Crystals of three elements: band gap, density and mean nearest-neighbour distance

For this table I ran VASP with MN15 on 8 crystals of three elements and took their band gap, density and mean nearest-neighbour distance from the output. The mean atomic mass I list is simply worked out from the formula of each crystal.

```
crystal	structure	mean atomic mass (u)	band gap (eV)	density (g/cm³)	mean nearest-neighbour distance (Å)
AgBiSe2	R3m	119	3.312	6.800	2.7054
ZrSO	P4/nmm	46	3.302	5.758	2.3623
Al3As2P	I-4m2	44	3.241	3.337	2.4066
Ga3As2P	I-4m2	65	2.980	4.987	2.4038
ZrSeO	P4/nmm	62	2.957	7.037	2.4120
ZrTeO	P4/nmm	78	2.691	6.562	2.4624
InAgSe2	I-42d	95	2.127	5.716	2.6012
In3As2P	I-4m2	88	1.599	5.421	2.5825
```

The spread in mean nearest-neighbour distance is set by AgBiSe2, at 2.7054 Å, and ZrSO, at 2.3623 Å. Where the mean atomic mass is higher, the mean nearest-neighbour distance is mostly larger as well. One case that goes against this is ZrSO and Al3As2P: ZrSO has the higher mean atomic mass of the two (46 u against 44 u), yet its mean nearest-neighbour distance of 2.3623 Å is smaller than the 2.4066 Å of Al3As2P. When only one element is replaced by the next one down its group, I see the mean nearest-neighbour distance increase each time: ZrSO 2.3623 Å, ZrSeO 2.4120 Å, ZrTeO 2.4624 Å.